## Table of defect formation energy, maximum shift of a host atom and outward shift of the neighbours for point defects in crystals that contain phosphorus

We calculated the defect formation energy, maximum shift of a host atom and outward shift of the neighbours of 10 point defects in crystals that contain phosphorus with SevenNet-l3i5 in SevenNet, and the table summarizes the results.

```
crystal	crystal structure	defect	defect formation energy (eV)	max. shift of a host atom (Å)	mean outward shift of neighbours (Å)
Ga4As3P	P-43m	Ga-on-P antisite, cell of 32 atoms	1.57	0.052	0.052
Ga2AsP	P-4m2	As-on-P antisite, cell of 32 atoms	0.14	0.081	0.081
Al5GaAsP5	Pmm2	P-on-Al antisite (next to 4 P), cell of 24 atoms	2.38	0.091	0.015
CsSbP2O8	P-3	O vacancy (4-fold site), cell of 35 atoms	3.59	0.101	-0.101
B6PN5	R3	P-on-B antisite (site 1 of 4), cell of 48 atoms	4.51	0.125	0.101
AlInAsP	Cc	Al-on-As antisite, cell of 32 atoms	2.25	0.154	0.064
AlIn2P3	P3m1	P vacancy (next to 4 In), cell of 23 atoms	2.02	0.174	-0.155
Al3As2P	I-4m2	Al vacancy (next to 4 As), cell of 29 atoms	2.44	0.238	-0.237
AlIn2P2N	P3m1	P-on-N antisite, cell of 24 atoms	-0.85	0.318	0.243
Al2PN	R3m	N vacancy, cell of 27 atoms	3.13	0.420	0.081
```

The outward shift of the neighbours is largest for the P-on-N antisite in AlIn2P2N (0.243 Å) and smallest for the Al vacancy in Al3As2P (-0.237 Å). For this set of crystals, the outward shift of the neighbours does not follow the defect formation energy in any obvious way.

All defects considered here are neutral. Their energies refer to exchange of atoms with the pure elements.